# Calculated maximum zone-centre phonon frequency without LO shift, density, band gap and volume per atom of crystals that contain indium

This table covers 8 crystals that contain indium. For each crystal it gives the maximum zone-centre phonon frequency without LO shift, density, band gap and volume per atom. The values come from calculations with revPBE+D3(BJ), run in CP2K 2026.2.

| crystal | structure | max. phonon at Γ, no LO shift (cm⁻¹) | density (g/cm³) | band gap (eV) | volume per atom (Å³) |
|---|---|---|---|---|---|
| AlInO3 | R32 | 678.7 | 5.9 | 2.40 | 10.720 |
| Li3InSe2 | Cmme | 554.0 | 2.7 | 0.00 | 29.600 |
| Al2InP2N | P3m1 | 531.9 | 3.8 | 0.00 | 18.054 |
| AlInAsP | P3m1 | 398.3 | 4.3 | 0.86 | 23.655 |
| InS | C2/m | 298.2 | 5.4 | 0.57 | 22.500 |
| GaIn2Cu3Se6 | P-4m2 | 241.2 | 5.7 | 0.00 | 23.337 |
| InTe | P6_3/mmc | 212.4 | 5.8 | 0.28 | 34.916 |
| In2SbAs | P-4m2 | 204.1 | 5.6 | 0.00 | 31.453 |

AlInO3 has the highest maximum zone-centre phonon frequency without LO shift in the table, at 678.7 cm⁻¹. In2SbAs has the lowest, at 204.1 cm⁻¹. As a rule, a larger volume per atom goes with a lower maximum zone-centre phonon frequency without LO shift in this table. Li3InSe2 and InS form an exception. Li3InSe2 has the larger volume per atom of the two, with 29.600 Å³ against 22.500 Å³. Its maximum zone-centre phonon frequency without LO shift, however, is higher, with 554.0 cm⁻¹ against 298.2 cm⁻¹. The 3 crystals that contain aluminium have a mean maximum zone-centre phonon frequency without LO shift of 536.3 cm⁻¹. The remaining crystals have a mean of 302.0 cm⁻¹. The calculations do not settle whether all of these crystals can be made. Some of them are purely hypothetical.